This table brings together 11 crystals that contain nitrogen and their Drude plasma energy, product of resistivity and mean free path and volume per atom. The numbers come from PBE calculations run in VASP 6.6.1. Keep in mind that the mean atomic mass column is taken from the formula, not from the calculations.

| crystal | structure | Drude plasma energy (eV) | resistivity × mean free path (×10⁻¹⁶ Ω m²) | volume per atom (Å³) | mean atomic mass (u) |
|---|---|---|---|---|---|
| HfTiN2 | P4/mmm | 7.7 | 6.4 | 10.76 | 63.6 |
| TaWN | P3m1 | 7.1 | 6.5 | 13.00 | 126.3 |
| HfTiNbN3 | I4mm | 7.0 | 8.0 | 10.82 | 60.2 |
| Fe3RhN | Pm-3m | 4.5 | 9.1 | 11.33 | 56.9 |
| Fe3NiN | Pm-3m | 3.8 | 10.4 | 10.76 | 48.0 |
| NbCr2WN2 | P4mm | 4.7 | 12.9 | 10.99 | 68.1 |
| Sc2TiN3 | Immm | 4.9 | 13.2 | 10.77 | 30.0 |
| Al3SbN2 | P3m1 | 5.5 | 20.1 | 15.66 | 38.5 |
| Ta2VN3 | P-6 | 2.7 | 31.4 | 10.85 | 75.8 |
| AlInSbN | R3m | 2.9 | 34.6 | 22.27 | 69.4 |
| In3AsN2 | P3m1 | 2.2 | 51.3 | 19.95 | 74.6 |

Of all the crystals in the table, HfTiN2 has the highest Drude plasma energy at 7.7 eV, while In3AsN2 has the lowest Drude plasma energy at 2.2 eV. As a rule of thumb, the Drude plasma energy tends to be lower where the product of resistivity and mean free path is larger. There are exceptions. Al3SbN2 goes against this: its product of resistivity and mean free path is larger than that of Fe3RhN (20.1 ×10⁻¹⁶ Ω m² against 9.1 ×10⁻¹⁶ Ω m²), yet its Drude plasma energy is higher (5.5 eV against 4.5 eV). The 3 crystals that contain titanium have a mean Drude plasma energy of 6.5 eV. The others average 4.2 eV.